What follows is a table of Young's modulus, mean nearest-neighbour distance and elastic constant C44 for 19 crystals that contain oxygen, computed with MACE-MPA-0 in MACE.

| crystal | Young's modulus (GPa) | mean nearest-neighbour distance (Å) | C44 (GPa) |
|---|---|---|---|
| Sc2Hf3C4O (R3m) | 336 | 2.259 | 129.4 |
| ScTiSO6 (P312) | 226 | 1.806 | 81.4 |
| Ba3ZrRu2O9 (P4/mmm) | 186 | 2.207 | 73.9 |
| Zn2SnO4 (spinel) | 132 | 2.038 | 70.8 |
| ScGaO3 (R32) | 200 | 2.011 | 68.3 |
| ZnCuO2 (P4/mmm) | 108 | 2.128 | 65.2 |
| Ba2TaNbO6 (P4/mmm) | 194 | 2.224 | 61.3 |
| GeSnO4 (I-4m2) | 163 | 1.948 | 57.3 |
| LiLaSn2O6 (P4/mmm) | 187 | 2.190 | 57.3 |
| B2AsPO8 (I-4) | 107 | 1.502 | 52.9 |
| BaZrHfSnO6 (R3m) | 154 | 2.170 | 46.9 |
| Al3GaCu4O8 (P-3m1) | 180 | 1.893 | 36.3 |
| LuTaO4 (I-4m2) | 133 | 2.021 | 31.1 |
| La3MgO (Pm-3m) | 70 | 2.760 | 31.1 |
| BaNaCePO6 (F-43m) | 120 | 2.024 | 30.3 |
| SnSb2O6 (P-31m) | 96 | 2.084 | 24.9 |
| CdAl2O4 (R3m) | 119 | 1.925 | 21.1 |
| ZrSiO4 (F-43m) | 44 | 1.692 | 20.4 |
| RuPbSO2 (P4/mmm) | 60 | 2.266 | 14.8 |

There is a tendency for a higher Young's modulus to go with a higher elastic constant C44. It is a tendency, not a strict rule. An example that does not fit is Al3GaCu4O8, whose Young's modulus of 180 GPa is higher than the 108 GPa of ZnCuO2, while its elastic constant C44, at 36.3 GPa, is lower than the 65.2 GPa of ZnCuO2. Another pair that does not fit is LiLaSn2O6 and Zn2SnO4. Although LiLaSn2O6 has the higher Young's modulus, at 187 GPa versus 132 GPa, its elastic constant C44 is lower: 57.3 GPa against 70.8 GPa for Zn2SnO4. If you separate out the 3 crystals that contain scandium, their mean elastic constant C44 is 93.0 GPa, compared with 43.5 GPa for the rest.